## Computed band gaps in crystals of space group P-3m1

For 8 crystals of space group P-3m1 I calculated the band gaps with HSE06, using VASP, and the following table sets out the results. The crystal structures had been relaxed beforehand with a different method, LDA. The mean atomic mass in the table is not a result of the calculations. It follows directly from the formula.

\begin{tabular}{lrr}
\hline
crystal & mean atomic mass (u) & band gap (eV) \\
\hline
HfTi3AlN3 & 48.89 & 0.000 \\
K2PdC2 & 41.73 & 2.255 \\
Na2PdC2 & 35.28 & 1.509 \\
Sc5InN6 & 35.30 & 1.280 \\
Ba2SrTi3O9 & 43.32 & 3.252 \\
La2SO2 & 68.38 & 4.249 \\
Gd2SO2 & 75.71 & 4.136 \\
Rb2PdC2 & 60.28 & 2.430 \\
\hline
\end{tabular}

If I compare two crystals from the table, the one with the larger band gap more often than not has the higher mean atomic mass. I would point to K2PdC2 and HfTi3AlN3 as a case that goes against this. Although K2PdC2 has the larger band gap (2.255 eV, compared with 0.000 eV), its mean atomic mass (41.73 u) is lower than that of HfTi3AlN3 (48.89 u).

The band gap ranges from 0.000 eV for HfTi3AlN3 up to 4.249 eV for La2SO2. Of the crystals in the table, 3 contain oxygen. Their mean band gap is 3.879 eV, against 1.495 eV for the remaining ones.